## Sheets that contain tin: computed layer spacing and mean nearest-neighbour distance

In the following table, 7 sheets that contain tin are compared by their layer spacing and mean nearest-neighbour distance, each value calculated with optB88-vdW in CP2K.

| crystal | form | layer spacing (Å) | mean nearest-neighbour distance (Å) |
|---|---|---|---|
| TaSnS4 | 2 layers | 5.7309 | 2.48 |
| Zr2PtSnS8 | 2 layers | 5.7515 | 2.48 |
| SnS2 | 4 layers | 5.7859 | 2.63 |
| ZrSnS4 | 5 layers | 5.8046 | 2.58 |
| PtSnSe4 | 3 layers | 5.8255 | 2.60 |
| HfSnSe2S2 | 2 layers | 6.0914 | 2.58 |
| BaSnPCl | 2 layers | 8.0722 | 2.93 |

With 8.0722 Å, BaSnPCl shows the largest layer spacing of the set, whereas TaSnS4, at 5.7309 Å, shows the smallest layer spacing. Where the layer spacing is larger, the mean nearest-neighbour distance is mostly larger too. An exception to the tendency is found in HfSnSe2S2 and SnS2, where the layer spacing is larger for HfSnSe2S2 (6.0914 Å versus 5.7859 Å) while the mean nearest-neighbour distance of HfSnSe2S2 is smaller (2.58 Å versus 2.63 Å).